Calculated lattice parameter c, effective electron mass and band gap of crystals of space group I2_12_12_1 that contain oxygen

The table below lists the lattice parameter c, effective electron mass and band gap of 7 crystals of space group I2_12_12_1 that contain oxygen, calculated with PBEsol in VASP 6.6.1. With PBEsol, the calculated band gaps tend to be smaller than those found by measurement. Whether each of these crystals can actually be made is not decided by such calculations, and some exist only on paper.

| crystal | c (Å) | electron mass (mₑ) | band gap (eV) |
|---|---|---|---|
| LaZrNO2 | 8.119 | 0.6 | 2.203 |
| LaHfNO2 | 8.028 | 0.6 | 2.387 |
| LaTiNO2 | 7.724 | 1.1 | 1.282 |
| SbNO | 7.526 | 0.4 | 0.996 |
| ZnCdSiO4 | 7.425 | 0.3 | 2.073 |
| AsNO | 7.262 | 0.5 | 2.061 |
| MgZnSiO4 | 7.132 | 0.4 | 3.385 |

LaZrNO2 shows the largest lattice parameter c in the table (8.119 Å), while the smallest belongs to MgZnSiO4 (7.132 Å). Taken as a whole, the table shows a tendency for the lattice parameter c to be larger in crystals whose effective electron mass is larger. LaTiNO2 goes against this trend. Its effective electron mass is larger than that of LaZrNO2, 1.1 mₑ against 0.6 mₑ. Yet its lattice parameter c is smaller, 7.724 Å against 8.119 Å. Moving one element down its group gives the series LaTiNO2 7.724 Å, LaZrNO2 8.119 Å, LaHfNO2 8.028 Å, and along it the lattice parameter c changes direction. For the 3 crystals in the table that contain lanthanum, the mean lattice parameter c comes to 7.957 Å. The remaining crystals have a mean of 7.336 Å.